This exercise uses 11 crystals of space group Cm. Their effective electron mass, density and effective hole mass come from calculations with LDA in VASP 6.6.1.

| crystal | electron mass (mₑ) | density (g/cm³) | hole mass (mₑ) |
|---|---|---|---|
| HfSiC2 | 0.648 | 8.197 | 0.769 |
| Na4SiGeO6 | 0.444 | 3.130 | 3.402 |
| GeC7 | 0.407 | 4.596 | 0.567 |
| Y2Sc4InN7 | 0.316 | 5.636 | 0.517 |
| Al2Cd3SiO8 | 0.294 | 5.926 | 3.854 |
| Mg7Te5SeS | 0.186 | 3.683 | 0.668 |
| InAlN2 | 0.182 | 5.626 | 0.419 |
| GaInSe3 | 0.179 | 5.931 | 0.648 |
| Zn5CdSe3S3 | 0.121 | 5.094 | 0.320 |
| GaAlSb2 | 0.079 | 4.994 | 0.123 |
| Mg2ZnHg3Te6 | 0.040 | 6.402 | 0.110 |

- Crystals with a larger effective hole mass mostly have a larger effective electron mass as well.
- Al2Cd3SiO8 has a larger effective hole mass than HfSiC2 (3.854 mₑ against 0.769 mₑ). Yet its effective electron mass is smaller: 0.294 mₑ against 0.648 mₑ.
- Split the table in two. The 3 crystals that contain silicon have a mean effective electron mass of 0.462 mₑ. The rest have 0.189 mₑ.
- Of all the crystals, HfSiC2 has the largest effective electron mass. It is 0.648 mₑ. At the other end stands Mg2ZnHg3Te6, with 0.040 mₑ.